Calculated lattice parameter a, band gap and formation energy for crystals of space group Imm2 that contain sulfur

Below are the lattice parameter a, band gap and formation energy of 9 crystals of space group Imm2 that contain sulfur. Every value was computed with LDA using SIESTA.

\begin{tabular}{lrrr}
\hline
crystal & a (Å) & band gap (eV) & formation energy (eV/atom) \\
\hline
VW3S8 & 3.13 & 0.00 & -1.21 \\
W2TeS3 & 3.22 & 0.37 & -0.80 \\
Ta3NbS8 & 3.26 & 0.00 & -1.42 \\
Nb2TeS3 & 3.32 & 0.00 & -1.12 \\
Ta3SnS8 & 3.35 & 0.00 & -1.07 \\
WMoTe3S & 3.41 & 0.38 & -0.31 \\
MgCdHg3S5 & 4.11 & 0.47 & -0.66 \\
Mg3Se2S & 4.12 & 2.67 & -1.35 \\
Mg5TeSe2S2 & 4.18 & 1.84 & -1.27 \\
\hline
\end{tabular}

Averaged over the 3 entries that contain magnesium, the band gap comes to 1.66 eV, against 0.12 eV for the remaining crystals. On the whole, crystals with a larger band gap also have a larger lattice parameter a, though the trend is not strict. Comparing W2TeS3 and Ta3SnS8 shows an exception. The band gap is larger for W2TeS3 (0.37 eV) than for Ta3SnS8 (0.00 eV). The lattice parameter a, however, is smaller for W2TeS3 (3.22 Å) than for Ta3SnS8 (3.35 Å).